For 10 crystals of 5 elements we calculated the bulk modulus, density and shear modulus with MACE-MPA-0 in MACE 0.3.16, and the results are in the table below.

```
crystal,bulk modulus (GPa),density (g/cm³),shear modulus (GPa)
BaSrHfTiO6 (I-4),160,6.70,94.18
Al6Co2NiCuAg2 (Pmm2),131,6.31,40.52
Zn3HgTe2SeS (P3m1),43,5.76,15.13
Al2GaIn4BSb8 (Cm),45,5.18,18.56
AlGaIn2Sb3As (Amm2),47,5.06,21.25
MgZnCd2Te3Se (P1),39,4.95,14.80
Al2Ga2SbAs2P (Cm),67,4.25,31.87
Al2GaInAs3P (Amm2),69,4.23,29.88
CaMgSnPBr3 (Pmmm),34,3.79,17.09
Mg2AlInP2O10 (P2_1),63,3.12,29.14
```

On the whole, the shear modulus and the bulk modulus go up together: a higher shear modulus tends to come with a higher bulk modulus. Al2Ga2SbAs2P and Al2GaInAs3P go the other way. Although the shear modulus of Al2Ga2SbAs2P (31.87 GPa) is higher than that of Al2GaInAs3P (29.88 GPa), the bulk modulus of Al2Ga2SbAs2P (67 GPa) is lower than that of Al2GaInAs3P (69 GPa). The shear modulus ranges from 14.80 GPa for MgZnCd2Te3Se up to 94.18 GPa for BaSrHfTiO6.